## Calculated density, lattice parameter a and minimum direct gap for crystals with the rock-salt structure

Below are density, lattice parameter a and minimum direct gap of 13 crystals with the rock-salt structure. None of the values is measured. They were computed in SIESTA 5.4.2 with WC. The mean atomic mass is not a calculated result. It follows from the formula.

| crystal | density (g/cm³) | mean atomic mass (u) | a (Å) | minimum direct gap (eV) |
|---|---|---|---|---|
| CaO | 3.43 | 28.04 | 4.77 | 3.914 |
| NaCl | 2.18 | 29.22 | 5.63 | 5.092 |
| KCl | 2.04 | 37.27 | 6.24 | 5.291 |
| LiBr | 3.57 | 43.42 | 5.45 | 4.949 |
| NaBr | 3.23 | 51.45 | 5.96 | 4.194 |
| SrO | 5.09 | 51.81 | 5.13 | 3.260 |
| SrS | 3.71 | 59.84 | 5.98 | 2.885 |
| BaO | 6.09 | 76.66 | 5.51 | 1.904 |
| SrSe | 4.62 | 83.30 | 6.21 | 2.969 |
| AgBr | 6.76 | 93.89 | 5.69 | 2.768 |
| SrTe | 4.95 | 107.61 | 6.61 | 2.707 |
| TlCl | 6.38 | 119.91 | 6.30 | 2.110 |
| CsI | 3.90 | 129.91 | 7.62 | 4.144 |

No crystal here exceeds CsI in lattice parameter a, at 7.62 Å. None falls below CaO, at 4.77 Å. Sorting by lattice parameter a roughly sorts by mean atomic mass too. The crystals with a larger lattice parameter a mostly show a higher mean atomic mass. KCl and BaO form an exception. KCl has a larger lattice parameter a (6.24 Å against 5.51 Å). Its mean atomic mass is lower all the same (37.27 u against 76.66 u). Of the crystals listed, 3 contain oxygen. On average, their lattice parameter a is 5.14 Å. For the others it is 6.17 Å.